Results for lead-doped crystals: maximum gap near the Fermi level, distance to the site's neighbours and change in volume per atom

Calculations with r2SCAN+rVV10 in the unnamed plane-wave code have given us the maximum gap near the Fermi level, distance to the site's neighbours and change in volume per atom of 10 lead-doped crystals, which are set out in the table below.

```
crystal,crystal structure,defect,max. gap near the Fermi level (eV),mean distance to neighbours (Å),change in volume (%)
Sr4SnO6,R-3c,"Pb-doped, cell of 44 atoms",3.16,2.1937,0.91
LiH,rock salt,"Pb-doped, cell of 54 atoms",2.07,2.3128,7.37
ZnSnP2,I-42d,"Pb-doped, cell of 40 atoms",1.08,2.5950,0.52
GaAgO2,Pna2_1,"Pb-doped, cell of 32 atoms",1.08,2.1598,2.84
Al3InAs3P,Pm,"Pb-doped, cell of 32 atoms",0.86,2.7423,2.52
CdSiP2,I-42d,"Pb-doped, cell of 40 atoms",0.69,2.7905,1.51
Si,diamond,"Pb-doped, cell of 54 atoms",0.64,2.5576,1.34
InS,Pnnm,"Pb-doped, cell of 32 atoms",0.43,2.7944,-0.65
GaCd2AgTe4,I-42m,"Pb-doped, cell of 32 atoms",0.31,2.9763,2.46
Cu2ZnSnS4,I-42m,"Pb-doped, cell of 32 atoms",0.22,2.7492,3.91
```

The maximum gap near the Fermi level ranges from 0.22 eV for Pb-doped Cu2ZnSnS4 up to 3.16 eV for Pb-doped Sr4SnO6. The table suggests that a larger distance to the site's neighbours goes, more often than not, with a smaller maximum gap near the Fermi level. The comparison between Pb-doped Al3InAs3P and Pb-doped Si runs the other way. Although the distance to the site's neighbours of Pb-doped Al3InAs3P is larger, at 2.7423 Å against 2.5576 Å, its maximum gap near the Fermi level is larger, at 0.86 eV against 0.64 eV.